Calculated ionisation energy, band gap and electron affinity of films with (11-20) faces

Every value in the table below is a calculated one: SIESTA was used with PBE+D3(BJ) to obtain the ionisation energy, band gap and electron affinity of 7 films with (11-20) faces. Keep in mind that a different method, PBEsol, was used to relax the crystal structures before these calculations were done.

```json
[
  {"crystal": "GaInN2(11-20)", "crystal structure": "P3m1", "film": "8.4 Å", "ionisation energy (eV)": 5.26, "band gap (eV)": 0.84, "electron affinity (eV)": 4.4},
  {"crystal": "CdHg4Te4Se(11-20)", "crystal structure": "R3m", "film": "9.1 Å", "ionisation energy (eV)": 4.97, "band gap (eV)": 1.07, "electron affinity (eV)": 3.9},
  {"crystal": "In2AsP(11-20)", "crystal structure": "R3m", "film": "8.5 Å", "ionisation energy (eV)": 5.00, "band gap (eV)": 1.25, "electron affinity (eV)": 3.7},
  {"crystal": "Ga2AsP(11-20)", "crystal structure": "P3m1", "film": "3.9 Å", "ionisation energy (eV)": 5.55, "band gap (eV)": 1.93, "electron affinity (eV)": 3.6},
  {"crystal": "Cd2AsBr(11-20)", "crystal structure": "P3m1", "film": "4.4 Å", "ionisation energy (eV)": 5.48, "band gap (eV)": 2.09, "electron affinity (eV)": 3.4},
  {"crystal": "MgZnO2(11-20)", "crystal structure": "R3m", "film": "9.7 Å", "ionisation energy (eV)": 5.23, "band gap (eV)": 2.04, "electron affinity (eV)": 3.2},
  {"crystal": "Cs2SnF6(11-20)", "crystal structure": "P-3m1", "film": "9.4 Å", "ionisation energy (eV)": 7.72, "band gap (eV)": 5.12, "electron affinity (eV)": 2.6}
]
```

A larger electron affinity and a smaller band gap tend to go together in these crystals, even if not every crystal fits the pattern. Not every pair follows this pattern. Compare Cd2AsBr(11-20) and MgZnO2(11-20): Cd2AsBr(11-20) has the larger electron affinity, 3.4 eV to 3.2 eV, and still its band gap, 2.09 eV, is larger than the 2.04 eV of MgZnO2(11-20). At one end of the range is Cs2SnF6(11-20), whose band gap is largest in the table at 5.12 eV, and at the other end is GaInN2(11-20), whose band gap is smallest, at 0.84 eV.